Summary of maximum atomic spin moment and substitution energy in point defects in crystals that contain boron

For 9 point defects in crystals that contain boron, we calculated the maximum atomic spin moment and substitution energy with r2SCAN, using the unnamed plane-wave code, and collect the results here.

| crystal | crystal structure | defect | max. spin moment of an atom (μB) | substitution energy (eV) |
|---|---|---|---|---|
| Fe5SiB2 | I4/mcm | Co-doped, cell of 32 atoms | 2.6 | 0.110 |
| Co2B | I4/mcm | P-doped, cell of 24 atoms | 1.5 | 0.318 |
| Fe6Ge2B | P-62m | Sb-doped, cell of 27 atoms | 2.6 | 1.355 |
| CrBO3 | R-3c | Fe-doped, cell of 40 atoms | 2.5 | 2.997 |
| SiB3 | Imma | Zn-doped, cell of 64 atoms | 0.2 | 3.625 |
| AlBO3 | R-3c | Si-doped, cell of 40 atoms | 0.3 | 3.680 |
| KZn2BBr2O3 | R32 | Sb-doped, cell of 63 atoms | 0.2 | 3.868 |
| GaBO3 | R-3c | Zn-doped, cell of 40 atoms | 0.2 | 6.473 |
| BN | wurtzite | Cl-doped, cell of 72 atoms | 0.2 | 13.665 |

Broadly, a higher substitution energy goes with a smaller maximum atomic spin moment in this set. Compare Sb-doped Fe6Ge2B and P-doped Co2B: Sb-doped Fe6Ge2B has the higher substitution energy, 1.355 eV against 0.318 eV, yet its maximum atomic spin moment of 2.6 μB is larger than the 1.5 μB found for P-doped Co2B.

For the defect energies, atoms are exchanged with the pure elements, and every defect is neutral.